## Crystals that contain copper: density, volume per atom and formation energy

The table lists the density, volume per atom and formation energy of 10 crystals that contain copper, as calculated with RPBE in SIESTA 5.4.2. The mean atomic mass listed in the table is obtained from the formula alone.

| crystal | mean atomic mass (u) | density (g/cm³) | volume per atom (Å³) | formation energy (eV/atom) |
|---|---|---|---|---|
| CuAuSn8 (C222) | 121.0 | 7.52 | 26.73 | 0.045 |
| CuAg2Bi (P3m1) | 122.1 | 9.43 | 21.49 | 0.258 |
| BaGa4Cu3 (P4/mmm) | 75.9 | 6.20 | 20.32 | -0.174 |
| CuAg3Au8 (C222) | 163.6 | 13.95 | 19.47 | 0.144 |
| InCuAg2 (P3m1) | 98.5 | 8.66 | 18.90 | 0.113 |
| CuAu4 (R-3m) | 170.3 | 15.99 | 17.68 | 0.004 |
| HfCu (CsCl type) | 121.0 | 11.58 | 17.36 | -0.066 |
| TaCu (CsCl type) | 122.2 | 13.14 | 15.45 | 0.225 |
| AlCu (WC type) | 45.3 | 5.37 | 14.00 | -0.142 |
| LiCo2CuO4 (C2/m) | 31.5 | 5.11 | 10.25 | -0.957 |

- The formation energy ranges from -0.957 eV/atom for LiCo2CuO4 to 0.258 eV/atom for CuAg2Bi.
- A higher formation energy is in general accompanied by a higher mean atomic mass.
- One departure is seen for CuAg2Bi, whose formation energy of 0.258 eV/atom is higher than the 0.004 eV/atom of CuAu4, while its mean atomic mass of 122.1 u is lower than the 170.3 u of CuAu4.
- The mean formation energy is 0.172 eV/atom among the 3 crystals that contain silver and -0.152 eV/atom among the others.